With PBE in VASP, the maximum shift of a host atom and defect formation energy were calculated for 10 tantalum interstitials, and the table collects the results.

```json
[
  {"crystal": "TaC", "crystal structure": "P3m1", "defect": "Ta interstitial, cell of 31 atoms", "max. shift of a host atom (Å)": 0.43, "defect formation energy (eV)": 1.4},
  {"crystal": "TaCoSb", "crystal structure": "half-Heusler", "defect": "Ta interstitial, cell of 25 atoms", "max. shift of a host atom (Å)": 2.84, "defect formation energy (eV)": 1.9},
  {"crystal": "TaInO4", "crystal structure": "P2/c", "defect": "Ta interstitial, cell of 25 atoms", "max. shift of a host atom (Å)": 0.40, "defect formation energy (eV)": 3.9},
  {"crystal": "Y2TaNbO8", "crystal structure": "P2", "defect": "Ta interstitial, cell of 25 atoms", "max. shift of a host atom (Å)": 0.29, "defect formation energy (eV)": 4.2},
  {"crystal": "ZrTaB2", "crystal structure": "R-3m", "defect": "Ta interstitial, cell of 29 atoms", "max. shift of a host atom (Å)": 1.75, "defect formation energy (eV)": 4.3},
  {"crystal": "TaAl", "crystal structure": "P4/mmm", "defect": "Ta interstitial, cell of 33 atoms", "max. shift of a host atom (Å)": 2.16, "defect formation energy (eV)": 4.5},
  {"crystal": "YTaO4", "crystal structure": "P2/c", "defect": "Ta interstitial, cell of 25 atoms", "max. shift of a host atom (Å)": 0.29, "defect formation energy (eV)": 4.6},
  {"crystal": "TaWMoP3", "crystal structure": "P3m1", "defect": "Ta interstitial, cell of 25 atoms", "max. shift of a host atom (Å)": 2.55, "defect formation energy (eV)": 6.7},
  {"crystal": "Sr2TiTaO6", "crystal structure": "P4/mmm", "defect": "Ta interstitial, cell of 31 atoms", "max. shift of a host atom (Å)": 0.48, "defect formation energy (eV)": 8.1},
  {"crystal": "TaNbN", "crystal structure": "Cm", "defect": "Ta interstitial, cell of 28 atoms", "max. shift of a host atom (Å)": 0.62, "defect formation energy (eV)": 9.0}
]
```

The defect formation energy does not follow the maximum shift of a host atom in any clear way here. Of the crystals listed, the Ta interstitial in TaNbN has the highest defect formation energy, at 9.0 eV, and the Ta interstitial in TaC the lowest defect formation energy, at 1.4 eV.

Energies are for neutral defects whose atoms are exchanged with the pure elements.